Point defects in crystals that contain aluminium: maximum gap near the Fermi level and maximum atomic spin moment

This page collects calculated values of maximum gap near the Fermi level and maximum atomic spin moment for 9 point defects in crystals that contain aluminium. All calculations were carried out in SIESTA 5.4.2 with PBEsol+D3. The geometries were taken from an earlier relaxation performed with r2SCAN.

```
crystal,crystal structure,defect,max. gap near the Fermi level (eV),max. spin moment of an atom (μB)
Al2SiO5,P-1,"Cd-doped, cell of 32 atoms",4.577,0.22
Cs2Al2As2O7,Imm2,"N-doped, cell of 26 atoms",2.761,0.75
Na7Al3O8,P-1,"Al vacancy (site 1 of 3), cell of 35 atoms",2.349,0.88
AlGa3O6,R3,"Hg-doped, cell of 40 atoms",2.297,0.16
AlGa2N3,Imm2,"Al vacancy, cell of 29 atoms",1.667,0.63
GaAlN2,P3m1,"Al vacancy (site 1 of 2), cell of 31 atoms",1.556,0.60
Al2Ga3InN6,Cm,"Ga vacancy (site 3 of 3), cell of 35 atoms",1.412,0.56
AlAgTe2,I-42d,"Bi-doped, cell of 32 atoms",0.814,0.42
AlIn2As2P,Imm2,"In vacancy, cell of 29 atoms",0.597,0.33
```

No clear relation between the maximum atomic spin moment and the maximum gap near the Fermi level is apparent in this table.